**Calculated volume per atom and density of crystals of four elements**

Listed here are 14 crystals of four elements with their volume per atom and density, calculated at the PET-MAD-S 1.6 level using UPET. The mean atomic mass is fixed by the formula of each crystal and is therefore not a calculated result.

```
crystal              volume per atom (Å³)  density (g/cm³)  mean atomic mass (u)
LuYAl2O6 (R32)                       10.0              6.9                    41
CdCu2GeS4 (I-4)                      19.9              4.6                    55
Sr3MgPtO6 (R-3c)                     13.5              6.4                    53
Al2GaInN4 (P222_1)                   11.8              5.2                    37
Ca3Hg3As2P (P-6)                     23.5              7.1                   100
Ga2InAuSb4 (Pm)                      30.3              6.4                   117
Ca2ZrHfO6 (Fm-3m)                    13.7              5.4                    45
Zn3Cd4HgSe8 (Cm)                     26.5              5.8                    92
LaSc2Ga3N6 (P3m1)                    11.3              6.4                    44
Cs4SnPBr3 (P-6m2)                    50.7              3.4                   102
BaSrZnAs2 (P3m1)                     29.4              5.0                    88
Cs2CdPbBr6 (P4/mmm)                  38.1              4.6                   106
ScAl2InN4 (P1)                       12.4              4.5                    34
YTaCu2Si4 (P4mm)                     15.7              6.7                    64
```

The volume per atom is largest for Cs4SnPBr3 and smallest for LuYAl2O6, with values of 50.7 Å³ and 10.0 Å³. Crystals with a larger volume per atom mostly have a higher mean atomic mass as well. The tendency does not hold for Cs4SnPBr3 and Ga2InAuSb4. The volume per atom is 50.7 Å³ for Cs4SnPBr3 and 30.3 Å³ for Ga2InAuSb4, so it is larger for Cs4SnPBr3, whereas the mean atomic mass of Cs4SnPBr3 (102 u) is lower than that of Ga2InAuSb4 (117 u). The mean volume per atom is 11.4 Å³ for the 3 crystals that contain aluminium and 24.8 Å³ for the others.